### Table of crystals of space group F-43m with maximum zone-centre phonon frequency without LO shift, volume per atom and elastic constant C44

Each row of the table is one of 17 crystals of space group F-43m. The columns give the maximum zone-centre phonon frequency without LO shift, volume per atom and elastic constant C44. These are results of PET-OMat-S calculations in UPET.

| crystal | max. phonon at Γ, no LO shift (cm⁻¹) | volume per atom (Å³) | C44 (GPa) |
|---|---|---|---|
| AlNiCuPt | 280.81 | 13.08 | 95.17 |
| Cu2PdSn | 173.77 | 15.26 | 47.93 |
| TiNiWMo | 247.55 | 14.72 | 86.86 |
| MnAlCoSn | 268.66 | 15.18 | 22.29 |
| LuYFe4 | 250.38 | 15.40 | 46.87 |
| MnAgPtGe | 176.23 | 16.05 | 44.14 |
| AlCoCuIr | 317.76 | 12.65 | 126.62 |
| ScAlCdPt | 263.25 | 18.03 | 59.11 |
| MgSc4CdSe8 | 284.23 | 25.77 | 27.43 |
| AlCu2Ag | 247.90 | 13.99 | 70.87 |
| NiCuIrRu | 204.85 | 13.07 | 106.75 |
| MnNiPdGe | 211.42 | 13.66 | 47.34 |
| LiInCdNi | 347.95 | 16.23 | 57.02 |
| MnGaPtRu | 221.60 | 14.19 | 107.05 |
| MnInNiAu | 163.86 | 16.06 | 43.60 |
| CaMgSc4Se8 | 275.74 | 26.60 | 25.79 |
| TiNi4Mo | 408.35 | 12.38 | 102.26 |

Crystals with a larger volume per atom mostly have a lower elastic constant C44. Not every pair follows the trend. For ScAlCdPt, the volume per atom is 18.03 Å³ and the elastic constant C44 is 59.11 GPa. For MnAlCoSn, they are 15.18 Å³ and 22.29 GPa. So ScAlCdPt has the larger volume per atom but the higher elastic constant C44. TiNiWMo and MnNiPdGe are another exception. TiNiWMo has the larger volume per atom, with 14.72 Å³ against 13.66 Å³. Yet its elastic constant C44 of 86.86 GPa is higher than that of MnNiPdGe, which is 47.34 GPa. The volume per atom ranges from 12.38 Å³ for TiNi4Mo to 26.60 Å³ for CaMgSc4Se8.